# Data set on crystals of space group R3m: mean nearest-neighbour distance and formation energy

In the table, 10 crystals of space group R3m are listed together with their mean nearest-neighbour distance and formation energy, obtained from PET-MAD-S 1.6 calculations performed in UPET 0.3.1.

| crystal | mean nearest-neighbour distance (Å) | formation energy (eV/atom) |
|---|---|---|
| Hf2Si3Ge4C | 2.2918 | 0.30 |
| Ga4Sb2PN | 2.3073 | -0.05 |
| Ga3InSb2N2 | 2.2511 | 0.11 |
| Al3GaInP5 | 2.3809 | -0.60 |
| Tl3Se3N | 2.4789 | 0.05 |
| Cs2SnBr3Cl3 | 2.8077 | -1.69 |
| AlInTeC | 2.1916 | 0.11 |
| Al5AsP4 | 2.3780 | -0.71 |
| Al4Cd2Se7S | 2.5392 | -0.95 |
| Pd5SiSn | 2.5867 | -0.36 |

An inverse relation between mean nearest-neighbour distance and formation energy is observed: a larger mean nearest-neighbour distance mostly goes with a lower formation energy. A counterexample is Tl3Se3N, whose mean nearest-neighbour distance (2.4789 Å) is larger than that of Al5AsP4 (2.3780 Å) but whose formation energy (0.05 eV/atom) is higher than the value for Al5AsP4 (-0.71 eV/atom).